### Calculated band gap and mean nearest-neighbour distance of films with (100) faces

The table lists the band gap and mean nearest-neighbour distance of 11 films with (100) faces, calculated with HSE06 in the unnamed plane-wave code.

| crystal | crystal structure | film | band gap (eV) | mean nearest-neighbour distance (Å) |
|---|---|---|---|---|
| ScZrTaO6(100) | P4_2nm | 9.6 Å | 5.2 | 1.951 |
| BiVO4(100) | I4_1/amd | 11.0 Å | 3.8 | 1.794 |
| Ba2ZrO4(100) | I4/mmm | 10.4 Å | 3.6 | 2.229 |
| SrAlGaSe4(100) | P4/nbm | 3.8 Å | 3.4 | 2.518 |
| Ba2Cu2O3(100) | C2/m | 6.5 Å | 3.1 | 1.975 |
| Zn4BeTe2Se3(100) | Imm2 | 4.0 Å | 3.0 | 2.373 |
| SrCu2SiS4(100) | I-42m | 12.3 Å | 2.6 | 2.285 |
| Cd2SiSnP4(100) | I-4 | 11.5 Å | 1.5 | 2.360 |
| Al2CuAgTe4(100) | I-42m | 15.2 Å | 1.3 | 2.591 |
| CdAg2SiS4(100) | I-42m | 8.3 Å | 1.1 | 2.240 |
| GeSn4Te5(100) | I4 | 4.9 Å | 0.9 | 2.819 |

The mean nearest-neighbour distance and the band gap broadly move in opposite directions across the table. The trend does not hold for SrAlGaSe4(100) against CdAg2SiS4(100). Although SrAlGaSe4(100) has a larger mean nearest-neighbour distance, 2.518 Å compared with 2.240 Å, its band gap of 3.4 eV is larger than the 1.1 eV of CdAg2SiS4(100). With almost equal mean nearest-neighbour distances, 2.229 Å for Ba2ZrO4(100) and 2.240 Å for CdAg2SiS4(100), the two crystals still differ markedly in band gap: 3.6 eV against 1.1 eV. At the two ends of the range in mean nearest-neighbour distance stand GeSn4Te5(100), with 2.819 Å, and BiVO4(100), with 1.794 Å.